In this experiment 8 crystals with the antifluorite structure were calculated with HSE06 in VASP, and their volume per atom, density of states near the Fermi level and Fermi velocity are set out below.

```
crystal  volume per atom (Å³)  DOS within 0.2 eV of the Fermi level (states/eV per atom)  mean Fermi velocity (×10⁵ m/s)
Pt2Si                  15.298                                                      0.461                           6.515
Ni2Si                  12.032                                                      0.486                           6.736
Pd2Si                  15.238                                                      0.477                           7.222
Al2Co                  14.536                                                      0.470                           7.838
Al2Ru                  16.278                                                      0.334                           9.700
Al2Ir                  16.683                                                      0.357                          10.112
Al2Pt                  17.141                                                      0.327                          12.100
Cu2Ge                  15.268                                                      0.311                          12.718
```

No crystal in the table exceeds Al2Pt in volume per atom (17.141 Å³), and none falls below Ni2Si (12.032 Å³). Sorting the table by density of states near the Fermi level shows the volume per atom decreasing for the most part. An exception is Al2Ir: its density of states near the Fermi level is higher than that of Cu2Ge (0.357 states/eV per atom against 0.311 states/eV per atom), yet its volume per atom is larger (16.683 Å³ against 15.268 Å³). Averaged over the 3 crystals that contain silicon, the volume per atom is 14.189 Å³, against 15.981 Å³ for the others. Replacing one element by the next member down its group raises the volume per atom each time (Ni2Si 12.032 Å³, Pd2Si 15.238 Å³, Pt2Si 15.298 Å³).